### Computed transverse speed of sound, volume per atom and Poisson's ratio for a set of crystals that contain oxygen

Calculated values (SevenNet-0, SevenNet 0.13.0) of the transverse speed of sound, volume per atom and Poisson's ratio are tabulated for 16 crystals that contain oxygen. Mean atomic masses are taken from the formulas, not from the calculations.

```
crystal     structure  transverse speed of sound (km/s)  volume per atom (Å³)  mean atomic mass (u)  Poisson's ratio
SrLaTiAlO6      F-43m                              4.17                  11.6                  39.7             0.27
MgTiO3           C2/m                              3.84                  11.9                  24.0             0.31
AlFeBi2O6          R3                              2.52                  12.0                  59.7             0.20
ScInSi2O7        C2/m                              3.88                  12.1                  29.8             0.32
MgZn6O7            Cm                              2.74                  12.4                  37.8             0.36
TiRuPb2O6       Fm-3m                              2.14                  12.6                  65.9             0.39
TaAuO4           P2/c                              1.54                  13.7                  73.7             0.32
BaCaScNbO6         R3                              3.72                  13.8                  41.1             0.28
MgZn3Cd2O6         R3                              2.40                  13.8                  45.1             0.37
SiO2           P6_222                              3.75                  14.0                  20.0             0.38
CaHf2PbO6      P4/mmm                              3.16                  14.1                  70.0             0.29
Nb3SbO10           Cm                              2.51                  14.8                  40.0             0.36
Sr2MnO3          Immm                              2.95                  15.7                  46.4             0.26
LuGaO3             Cm                              2.00                  16.9                  58.5             0.29
Zn4S3O          P-43m                              2.61                  18.0                  46.7             0.32
Na3AuO          Pm-3m                              2.06                  20.0                  56.4             0.25
```

The highest transverse speed of sound in the table is found for SrLaTiAlO6 (4.17 km/s), the lowest for TaAuO4 (1.54 km/s). The transverse speed of sound and the mean atomic mass tend to move in opposite directions. Against the tendency, the mean atomic mass of CaHf2PbO6 is higher than that of MgZn3Cd2O6 (70.0 u against 45.1 u), although CaHf2PbO6 has the higher transverse speed of sound (3.16 km/s against 2.40 km/s).